Table contents: elastic constant C13, maximum zone-centre phonon frequency without LO shift and elastic constant C11 of 15 crystals of two elements, from SevenNet-0 calculations performed with SevenNet.

| crystal | C13 (GPa) | max. phonon at Γ, no LO shift (cm⁻¹) | C11 (GPa) |
|---|---|---|---|
| CoW (WC type) | 259 | 220.56 | 428.8 |
| CrNi4 (I4/m) | 169 | 276.50 | 265.6 |
| Co3Pd2 (I4/mmm) | 150 | 239.80 | 256.4 |
| Ti3Mo2 (R-3m) | 150 | 175.60 | 209.1 |
| SnO2 (P4_2/mnm) | 129 | 698.97 | 206.8 |
| CoCu8 (I4/mmm) | 125 | 208.62 | 198.8 |
| Ta5P6 (P6_3/mcm) | 115 | 352.27 | 183.2 |
| Al2Mo (I4/mmm) | 113 | 285.45 | 142.3 |
| AlN (wurtzite) | 110 | 671.52 | 343.0 |
| Ni2O3 (R-3c) | 103 | 355.98 | 167.3 |
| ZnO (wurtzite) | 98 | 515.00 | 186.4 |
| Co3Cu2 (P-3m1) | 93 | 274.91 | 163.2 |
| In2Ni (I4/mmm) | 60 | 119.58 | 91.0 |
| In3Co (P6_3/mmc) | 51 | 194.30 | 38.4 |
| SiGe11 (P3m1) | 37 | 310.13 | 70.2 |

In most cases the elastic constant C13 is higher where the elastic constant C11 is higher. For AlN and SnO2 the trend does not hold: AlN has the higher elastic constant C11 (343.0 GPa, 206.8 GPa for SnO2), and its elastic constant C13 of 110 GPa is lower than the 129 GPa of SnO2. Among the listed crystals, elastic constant C13 is highest for CoW (259 GPa) and lowest for SiGe11 (37 GPa).